### Table of density, band gap and volume per atom for crystals of space group P6_222

For 11 crystals of space group P6_222, we report the density, band gap and volume per atom as obtained from calculations with r2SCAN, run in VASP.

```
crystal	density (g/cm³)	band gap (eV)	volume per atom (Å³)
CO2	3.019	6.9	8.069
NbSi2	5.677	0.0	14.536
MoGe2	8.876	0.0	15.042
TaGe2	11.257	0.0	16.040
NbGe2	8.172	0.0	16.132
WPb2	15.091	0.0	21.942
HfSn2	10.348	0.0	22.247
ZnF2	2.532	4.8	22.601
HfO2	4.785	5.0	24.346
CdTe	6.320	0.6	31.530
GeSe2	3.681	0.4	34.668
```

Across the table, crystals with a higher density tend to have a smaller band gap, although the trend is not strict. An example that runs the other way is CO2, whose density of 3.019 g/cm³ is higher than the 2.532 g/cm³ of ZnF2, while its band gap, 6.9 eV, is larger than the 4.8 eV found for ZnF2. Of all entries, WPb2 has the highest density, at 15.091 g/cm³, while ZnF2 has the lowest density, at 2.532 g/cm³.